Below, 20 crystals with the zinc-blende structure are listed together with their density and lattice parameter a, which were obtained from CHGNet 0.3.0 calculations in the chgnet package. The mean atomic mass in the table is not a result of the calculations but follows from the formula.

```
crystal  density (g/cm³)   a (Å)  mean atomic mass (u)
BeS                 2.35  4.8804                    21
MgO                 2.67  4.6433                    20
BeO                 2.96  3.8269                    13
BN                  3.47  3.6223                    12
MgTe                3.66  6.5069                    76
TiGe                3.86  5.9208                    60
GaP                 4.02  5.5021                    50
TlCl                4.25  7.2087                   120
GeTe                4.55  6.6380                   100
VN                  4.84  4.4668                    32
BAs                 5.00  4.8465                    43
BeTe                5.04  5.6475                    68
CdSe                5.32  6.2056                    96
ZnTe                5.40  6.1916                    96
ZnO                 5.45  4.6300                    41
TlF                 6.18  6.2155                   112
CdO                 6.22  5.1558                    64
InN                 6.64  5.0510                    64
TlAs                7.34  6.3218                   140
GdO                 7.42  3.8005                    87
```

For TlCl a lattice parameter a of 7.2087 Å was obtained, the largest in the set, and for BN one of 3.6223 Å, the smallest. Crystals with a larger lattice parameter a tend to have a higher mean atomic mass as well. One exception is given by BeS, whose lattice parameter a (4.8804 Å) is larger than that of GdO (3.8005 Å) while its mean atomic mass (21 u) is lower than that of GdO (87 u). The lattice parameter a of BeO, 3.8269 Å, is close to that of GdO, 3.8005 Å. The mean atomic mass, however, is 13 u for BeO and 87 u for GdO. The 3 crystals that contain thallium have a mean lattice parameter a of 6.5820 Å. For the others, the mean is 5.1492 Å.